Computed values of longitudinal speed of sound and formation energy in crystals that contain germanium

Each row of the table is one of 10 crystals that contain germanium. The columns hold longitudinal speed of sound and formation energy. These were obtained from calculations with LDA in SIESTA.

```
crystal                    longitudinal speed of sound (km/s)  formation energy (eV/atom)
SiGe (Pmma)                                             6.296                       0.011
TaNbGe2 (P4/mmm)                                        5.022                      -0.037
Mg8Si3Ge (Pm-3m)                                        7.327                      -0.195
CoGe (P2_13)                                            5.870                      -0.292
Ge2SeS (P4/mmm)                                         5.231                      -0.333
Ge3SeS2 (P-3m1)                                         5.389                      -0.377
SrGeO3 (cubic perovskite)                               7.701                      -2.658
Mg2SiGeO6 (C2/m)                                        8.516                      -2.813
Sr2SiGeO6 (Fm-3m)                                       8.206                      -2.963
ScNbSiGeO8 (I-4m2)                                      8.610                      -2.981
```

The longitudinal speed of sound is highest for ScNbSiGeO8 (8.610 km/s) and lowest for TaNbGe2 (5.022 km/s). Sorting by formation energy gives a rough picture of the longitudinal speed of sound. Crystals with a higher formation energy mostly have a lower longitudinal speed of sound. Compare SiGe with Ge2SeS. The formation energy is 0.011 eV/atom for SiGe and -0.333 eV/atom for Ge2SeS, so it is higher for SiGe. The longitudinal speed of sound is 6.296 km/s for SiGe and 5.231 km/s for Ge2SeS, which is higher for SiGe. Another exception is Mg8Si3Ge compared with Ge3SeS2. Mg8Si3Ge has the higher formation energy, at -0.195 eV/atom against -0.377 eV/atom. Its longitudinal speed of sound is nonetheless higher, at 7.327 km/s against 5.389 km/s. The mean longitudinal speed of sound is 8.258 km/s for the 4 crystals that contain oxygen and 5.856 km/s for all others.